Calculated elastic constant C12 and Young's modulus of crystals of space group R3m

We calculated the elastic constant C12 and Young's modulus of 12 crystals of space group R3m with PET-OMAD-S, using UPET 0.3.1, and collected the results in the table.

```
crystal      C12 (GPa)  Young's modulus (GPa)
MgCdS2              47                   46.2
ZrVWC2             113                  279.3
Li3Zr2Ir3B         129                  129.5
Mg5Te3Se2           32                   28.9
Ti2Ta3Si2C3        126                  129.8
Al4As2PN            77                   79.8
Zn3CdHgS5           52                   65.5
InCuTeS             51                   40.6
AlB3As2P2           59                  193.8
Nb3WMo3            158                   92.9
MgHg4Te4Se          35                   29.0
In3Au2Sb            69                   20.5
```

Where the Young's modulus is higher, the elastic constant C12 is usually higher too. Not every pair follows this. For MgCdS2 and In3Au2Sb the Young's modulus is 46.2 GPa and 20.5 GPa, and the elastic constant C12 is 47 GPa and 69 GPa, so MgCdS2 has the higher Young's modulus but the lower elastic constant C12. Among these crystals, In3Au2Sb has the lowest Young's modulus (20.5 GPa) and ZrVWC2 the highest (279.3 GPa). Take the 3 crystals that contain tellurium. Their mean Young's modulus is 32.8 GPa, against 115.3 GPa for the others.